The following table gives band gap and mean nearest-neighbour distance for 17 crystals that contain cadmium. Each value is a calculated one. The method is r2SCAN, and the program is VASP 6.6.1.

| crystal | structure | band gap (eV) | mean nearest-neighbour distance (Å) |
|---|---|---|---|
| CdSn4Te3S2 | I4mm | 0.000 | 2.8574 |
| Cd4TeS3 | Pmm2 | 0.860 | 2.5869 |
| Cd3As2 | Pn-3m | 0.000 | 2.7658 |
| GaCd2AgSe4 | I-42m | 0.862 | 2.5093 |
| Mg2ZnCdO4 | Pm | 1.628 | 1.9938 |
| CdCu2SnS4 | I-4 | 0.290 | 2.3504 |
| Rb2CdSe2O6 | R-3m | 4.406 | 1.9932 |
| Mg2CdPb | F-43m | 0.000 | 3.1662 |
| Cd4Pt | Ccce | 0.000 | 2.7464 |
| CdAu | NiAs type | 0.000 | 2.7926 |
| Cd2AsI | P-6m2 | 0.000 | 2.9206 |
| Lu2CdPd2 | P4/mbm | 0.000 | 2.8425 |
| In2CdO4 | spinel | 1.536 | 2.1930 |
| CdGeO3 | R-3 | 2.228 | 1.9541 |
| CdGe2Te3 | P-3m1 | 0.000 | 2.9990 |
| TiCdCu2Te4 | I-42m | 0.513 | 2.6273 |
| Zn3CdTeSe2S | Pmm2 | 1.360 | 2.4395 |

The mean nearest-neighbour distance is largest for Mg2CdPb, at 3.1662 Å. It is smallest for CdGeO3, at 1.9541 Å. The mean nearest-neighbour distance tends to fall as the band gap rises. When the band gap is larger, the mean nearest-neighbour distance is mostly smaller. Cd4TeS3 and CdCu2SnS4 go against this trend. Cd4TeS3 has the larger band gap of the two, 0.860 eV against 0.290 eV. Yet its mean nearest-neighbour distance is larger: 2.5869 Å against 2.3504 Å.